## Calculated minimum direct gaps for crystals of two elements

We calculated the minimum direct gaps for 16 crystals of two elements, using r2SCAN in GPAW, and collected the results in the table that follows. The starting point is a set of structures relaxed with r2SCAN+D3(BJ), a different method from the one behind these results. The mean atomic mass column is different from the others, since it comes straight from the formula rather than from any calculation.

```
crystal	minimum direct gap (eV)	mean atomic mass (u)
PF5 (P6_3/mmc)	8.6	21.0
HCl (I4mm)	5.9	18.2
CdCl2 (R-3m)	4.3	61.1
MoO3 (Ama2)	3.4	36.0
BrF3 (Cmc2_1)	3.0	34.2
PbO (P4/nmm)	2.7	111.6
SbI3 (R-3)	2.3	125.6
SnS2 (CdI2 type)	2.2	60.9
WO3 (Cmcm)	2.1	58.0
BaS2 (Cmmm)	1.8	67.2
BaS2 (I4/mmm)	1.6	67.2
GaSe (R3m)	1.5	74.3
GaTe (C2/m)	1.3	98.7
GaTe (P6_3/mmc)	1.2	98.7
As2Te3 (C2/m)	0.6	106.5
Bi2Se3 (R-3m)	0.6	131.0
```

On the whole, the higher the mean atomic mass, the smaller the minimum direct gap, as a rule rather than without fail. Compare PbO with BaS2 (I4/mmm). The mean atomic mass is higher for PbO (111.6 u against 67.2 u), but the minimum direct gap of PbO is larger (2.7 eV against 1.6 eV). Of the crystals here, 3 contain tellurium. Their mean minimum direct gap is 1.0 eV, against 3.1 eV for the others.